What follows is a set of 9 crystals that contain boron, with the band gap and effective electron mass of each worked out by calculation with WC in FLEUR MaX-R8.1. Each structure had first been relaxed with PBEsol, a separate method from that used for the calculations themselves.

```
crystal,structure,band gap (eV),electron mass (mₑ)
B6Sb,R-3m,2.02,0.219
GaB2P3,Imm2,0.37,0.318
In3BP4,P-43m,0.43,0.271
BP,zinc blende,1.15,0.308
AlGa2BN4,P-42m,2.87,0.286
BP,wurtzite,0.86,0.342
B12SbP,R3m,2.55,0.343
BN,wurtzite,5.01,0.411
Ga2BP3,P3m1,0.74,0.381
```

The effective electron mass and the band gap show no clear relation to each other here. No crystal in the table has an effective electron mass above that of BN, which comes to 0.411 mₑ, and none falls below that of B6Sb, at 0.219 mₑ.